For 9 crystals of space group R3m, the elastic constant C33 and shear modulus were determined by calculation. The method was PET-MAD-S 1.6 and the code was UPET. The column for mean atomic mass is taken from the formula and is not a result of the calculations.

| crystal | C33 (GPa) | shear modulus (GPa) | mean atomic mass (u) |
|---|---|---|---|
| MgSnTeC | 79.45 | 21.23 | 70.66 |
| AlSbPN | 104.65 | 23.72 | 48.43 |
| Zn4CdTeSe4 | 106.33 | 24.21 | 81.74 |
| GaIn6As7 | 107.27 | 25.65 | 91.65 |
| Al4Sb3As | 111.69 | 29.85 | 68.52 |
| AlB4Sb5 | 202.06 | 56.84 | 67.90 |
| Al5P3N2 | 259.81 | 59.41 | 25.58 |
| NbAlC | 150.44 | 87.92 | 43.97 |
| HfTa2WC4 | 406.80 | 149.16 | 96.53 |

HfTa2WC4 shows the highest elastic constant C33 of the set (406.80 GPa). At the other end lies MgSnTeC, with 79.45 GPa. A higher shear modulus is, for the most part, accompanied by a higher elastic constant C33. NbAlC and AlB4Sb5 run counter to this tendency. The shear modulus of NbAlC (87.92 GPa) exceeds that of AlB4Sb5 (56.84 GPa), whereas the elastic constant C33 of NbAlC (150.44 GPa) is lower than that of AlB4Sb5 (202.06 GPa).